## Maximum shift of a host atom, outward shift of the neighbours, defect formation energy and gap between filled and empty levels of point defects in crystals that contain oxygen

Here are 11 point defects in crystals that contain oxygen. The maximum shift of a host atom, outward shift of the neighbours, defect formation energy and gap between filled and empty levels in each row come from LDA calculations run in VASP 6.6.1.

```
crystal     crystal structure                                                                                         defect  max. shift of a host atom (Å)  mean outward shift of neighbours (Å)  defect formation energy (eV)  gap between filled and empty levels (eV)
SiO2                 P4_32_12                                                                    O vacancy, cell of 23 atoms                          0.978                                −0.280                           0.9                                       5.4
MgZnO2                   C2/m                                            O vacancy (next to 3 Mg and 1 Zn), cell of 31 atoms                          0.280                                −0.046                           5.8                                       1.7
Zn2GeSnO6                  R3                                                            Ge-on-Sn antisite, cell of 40 atoms                          0.192                                −0.132                          −0.3                                       2.0
ZrTiPb2O6                P4mm                                                     O vacancy (next to 1 Ti), cell of 29 atoms                          0.179                                 0.179                           5.5                                       0.0
Mg2ZnO3                 P-3m1  O vacancy (next to 3 Mg and 3 Zn), +1.2% biaxial strain in the (0001) plane, cell of 23 atoms                          0.142                                −0.040                           5.9                                       1.9
Ba2SrTi3O9               P4mm                                                      O vacancy (site 3 of 6), cell of 29 atoms                          0.119                                 0.108                           5.9                                       0.0
WO3                 ReO3 type                                                                    O vacancy, cell of 31 atoms                          0.097                                 0.097                           0.6                                       0.0
InGaZnO4                  R3m                                                            Ga-on-Zn antisite, cell of 28 atoms                          0.096                                −0.090                          −0.2                                       0.0
RbKSn2O3                 R-3m                                                             K-on-Rb antisite, cell of 28 atoms                          0.083                                −0.074                           0.0                                       0.9
Li2MnO3                  C2/m                                                     Li vacancy (site 1 of 3), cell of 35 atoms                          0.074                                 0.057                           4.3                                       0.0
MgGa2O4                spinel                                                            Ga-on-Mg antisite, cell of 28 atoms                          0.037                                −0.036                           3.8                                       0.0
```

Crystals with a larger maximum shift of a host atom mostly have a larger gap between filled and empty levels too. The O vacancy in ZrTiPb2O6 and the K-on-Rb antisite in RbKSn2O3 go against this. The O vacancy in ZrTiPb2O6 has the larger maximum shift of a host atom, 0.179 Å to 0.083 Å, while its gap between filled and empty levels of 0.0 eV is smaller than the 0.9 eV of the K-on-Rb antisite in RbKSn2O3.

All defects here are neutral. Their energies assume atoms are exchanged with the pure elements.